## Crystals that contain oxygen: mean nearest-neighbour distance and band gap

We used VASP 6.6.1 with r2SCAN to calculate the mean nearest-neighbour distance and band gap of 15 crystals that contain oxygen. The table shows the values.

| crystal | structure | mean nearest-neighbour distance (Å) | band gap (eV) |
|---|---|---|---|
| Ti3Ag2P6TeO24 | R3 | 1.632 | 2.31 |
| Mg2ZnO3 | I4/mmm | 2.101 | 3.13 |
| Zn4CuO5 | I-4m2 | 1.968 | 0.00 |
| CaSb2O6 | P-31m | 2.040 | 3.59 |
| SrCaO2 | P-3m1 | 2.489 | 3.78 |
| SiO2 | Cc | 1.608 | 6.34 |
| Ti2SnPb3O9 | Cm | 2.032 | 2.71 |
| Ag3PO4 | R3c | 1.807 | 0.95 |
| BaCrO3 | cubic perovskite | 2.123 | 0.00 |
| Sc3AlCd2O8 | R-3m | 2.037 | 3.05 |
| MgZn3O4 | Pmc2_1 | 1.968 | 1.77 |
| La4Al3FeO12 | Im-3m | 2.044 | 0.00 |
| BaWO4 | Cmcm | 2.018 | 2.47 |
| Ca2ZrTaO6 | P4/mmm | 2.179 | 0.00 |
| ScTaO4 | Cmmm | 2.000 | 3.05 |

The largest mean nearest-neighbour distance in the table is that of SrCaO2, 2.489 Å. The smallest is that of SiO2, 1.608 Å. No clear relation between the mean nearest-neighbour distance and the band gap is apparent in these data. Although Mg2ZnO3 and BaCrO3 have similar mean nearest-neighbour distances, 2.101 Å and 2.123 Å, their band gaps of 3.13 eV and 0.00 eV are clearly different.